## Table of crystals of space group R-3m: Fermi velocity and density of states near the Fermi level

Calculated Fermi velocity and density of states near the Fermi level are given for 9 crystals of space group R-3m. The calculations were done with r2SCAN in GPAW. For the structures, an earlier relaxation with PBEsol was used.

```json
[
  {"crystal": "ZnCoTe2", "mean Fermi velocity (×10⁵ m/s)": 5.296, "DOS within 0.2 eV of the Fermi level (states/eV per atom)": 0.4},
  {"crystal": "Al2AsP", "mean Fermi velocity (×10⁵ m/s)": 7.088, "DOS within 0.2 eV of the Fermi level (states/eV per atom)": 0.3},
  {"crystal": "TiSnC2", "mean Fermi velocity (×10⁵ m/s)": 5.005, "DOS within 0.2 eV of the Fermi level (states/eV per atom)": 0.2},
  {"crystal": "CuAuO2", "mean Fermi velocity (×10⁵ m/s)": 3.476, "DOS within 0.2 eV of the Fermi level (states/eV per atom)": 0.5},
  {"crystal": "RhMo", "mean Fermi velocity (×10⁵ m/s)": 6.288, "DOS within 0.2 eV of the Fermi level (states/eV per atom)": 0.9},
  {"crystal": "In2AsP", "mean Fermi velocity (×10⁵ m/s)": 6.945, "DOS within 0.2 eV of the Fermi level (states/eV per atom)": 0.5},
  {"crystal": "TiNbGe2", "mean Fermi velocity (×10⁵ m/s)": 3.632, "DOS within 0.2 eV of the Fermi level (states/eV per atom)": 0.6},
  {"crystal": "Ga2AsP", "mean Fermi velocity (×10⁵ m/s)": 8.385, "DOS within 0.2 eV of the Fermi level (states/eV per atom)": 0.4},
  {"crystal": "SiSn", "mean Fermi velocity (×10⁵ m/s)": 4.463, "DOS within 0.2 eV of the Fermi level (states/eV per atom)": 0.2}
]
```

The Fermi velocity ranges from 3.476 ×10⁵ m/s for CuAuO2 to 8.385 ×10⁵ m/s for Ga2AsP. The Fermi velocity and the density of states near the Fermi level are not related in any clear way here. The crystals that contain phosphorus number 3. A mean Fermi velocity of 7.473 ×10⁵ m/s is found for them, against 4.693 ×10⁵ m/s for the rest.